Below, the table shows the maximum shift of a host atom, defect formation energy and density of states near the Fermi level of 6 oxygen interstitials in crystals that contain sulfur, as we calculate them with PBEsol in VASP 6.6.1.

\begin{tabular}{lrrrrr}
\hline
crystal & crystal structure & defect & max. shift of a host atom (Å) & defect formation energy (eV) & DOS within 0.4 eV of the Fermi level (states/eV per atom) \\
\hline
Nb4GaS8 & F-43m & O interstitial, cell of 27 atoms & 0.7 & -0.41 & 0.355 \\
GaCuS2 & R-3m & O interstitial, cell of 29 atoms & 0.8 & -0.95 & 0.211 \\
Li2Fe2CS & P4mm & O interstitial, cell of 25 atoms & 1.1 & -0.03 & 0.496 \\
PdS & NiAs type & O interstitial, +2\% biaxial strain in the (0001) plane, cell of 37 atoms & 0.7 & -0.25 & 0.550 \\
CsCu4S3 & P4/mmm & O interstitial, cell of 33 atoms & 0.3 & -0.99 & 0.479 \\
TaSnS2 & P6\_3/mmc & O interstitial, cell of 33 atoms & 0.3 & -1.92 & 0.302 \\
\hline
\end{tabular}

The O interstitial in Li2Fe2CS has the highest defect formation energy in the table (-0.03 eV), and the O interstitial in TaSnS2 has the lowest defect formation energy (-1.92 eV). Most crystals follow one pattern here: the larger the maximum shift of a host atom, the higher the defect formation energy. The O interstitial in GaCuS2 does not follow this trend. Its maximum shift of a host atom is larger than that of the O interstitial in PdS (0.8 Å against 0.7 Å), but its defect formation energy is lower (-0.95 eV against -0.25 eV).